Calculations with rev-vdW-DF2 in Quantum ESPRESSO 7.5 give the volume per atom and formation energy of the 11 crystals of four elements listed below. The column of mean atomic masses is derived from the formulas rather than computed.

```
crystal            volume per atom (Å³)  mean atomic mass (u)  formation energy (eV/atom)
Al2B2SbN3 (P-6m2)                  14.2                  29.9                        1.96
Si3GePb2C4 (R3m)                   15.4                  61.9                        0.45
HfWMo2S8 (P-6m2)                   18.8                  67.6                       −1.08
AlBPN (P-6m2)                      15.6                  20.7                        1.16
GePbI2Br2 (R-3m)                   35.6                 115.6                       −0.84
Si4GePb2C5 (P3m1)                  14.5                  55.0                        0.34
YTaP2Cl2 (P-6m2)                   20.6                  67.1                       −0.42
NbReW2Se8 (Pmm2)                   20.8                 106.5                       −0.62
InB3As2N2 (Pmm2)                   14.6                  40.6                        0.36
NbW2MoTe8 (Pmm2)                   25.9                 131.4                       −0.17
TaNbW2Te8 (P-6m2)                  26.3                 138.5                       −0.18
```

As a rule, though not without exceptions, a higher mean atomic mass goes with a larger volume per atom in this table. Si4GePb2C5 and AlBPN go against the tendency. With 55.0 u against 20.7 u, the mean atomic mass of Si4GePb2C5 is higher, while its volume per atom, 14.5 Å³, is smaller than that of AlBPN, 15.6 Å³. GePbI2Br2 has the largest volume per atom in the table, 35.6 Å³, and Al2B2SbN3 has the smallest, at 14.2 Å³. Averaged over the 3 crystals that contain boron, the volume per atom is 14.8 Å³. For the remaining crystals it is 22.2 Å³.